Below you will find distance to the site's neighbours and density of states near the Fermi level of 8 nickel-doped crystals. The numbers come from r2SCAN calculations run in VASP.

| crystal | crystal structure | defect | mean distance to neighbours (Å) | DOS within 0.4 eV of the Fermi level (states/eV per atom) |
|---|---|---|---|---|
| Zr2Rh | I4/mcm | Ni-doped, cell of 24 atoms | 2.760 | 1.19 |
| MnAl12 | Im-3 | Ni-doped, cell of 26 atoms | 2.683 | 0.37 |
| TiPd2 | I4/mmm | Ni-doped, cell of 27 atoms | 2.865 | 0.61 |
| Al2CuPt | P4mm | Ni-doped, cell of 32 atoms | 2.650 | 0.31 |
| WSi2 | I4/mmm | Ni-doped, cell of 27 atoms | 2.592 | 0.15 |
| Rh | fcc | Ni-doped, cell of 27 atoms | 2.673 | 1.41 |
| AuPt | R-3m | Ni-doped, cell of 32 atoms | 2.806 | 0.68 |
| Zn | hcp | Ni-doped, cell of 36 atoms | 2.643 | 0.19 |

The largest distance to the site's neighbours in the table belongs to Ni-doped TiPd2, at 2.865 Å, and the smallest to Ni-doped WSi2, at 2.592 Å. In most cases a larger distance to the site's neighbours goes along with a higher density of states near the Fermi level. Compare Ni-doped TiPd2 with Ni-doped Rh: Ni-doped TiPd2 has the larger distance to the site's neighbours, 2.865 Å against 2.673 Å, and still its density of states near the Fermi level is lower, 0.61 states/eV per atom against 1.41 states/eV per atom.